The table lists the densities of states near the Fermi level of 10 crystals of space group Cmmm that contain nickel, calculated with PBE in VASP. Mean atomic masses come from the chemical formulas, not from the calculations.

```
crystal    mean atomic mass (u)  DOS within 0.2 eV of the Fermi level (states/eV per atom)
Al5Ni                     32.27                                                       0.45
Mn2Ni2N                   48.25                                                       0.73
In3Ni2Au                 109.80                                                       0.52
Ni3Ag2Ru5                 89.72                                                       1.35
NiAg7                    101.72                                                       0.38
NiCu7                     62.94                                                       0.38
Zr2ZnInNi                 84.27                                                       0.60
GdGa2Ni                   88.85                                                       0.59
LaCdNiSi                  84.52                                                       0.72
LaZnNiSi                  72.77                                                       0.78
```

Compare Ni3Ag2Ru5 and GdGa2Ni. Their mean atomic masses are close, 89.72 u and 88.85 u, yet their densities of states near the Fermi level are 1.35 states/eV per atom and 0.59 states/eV per atom. Here the density of states near the Fermi level does not follow the mean atomic mass in any obvious way.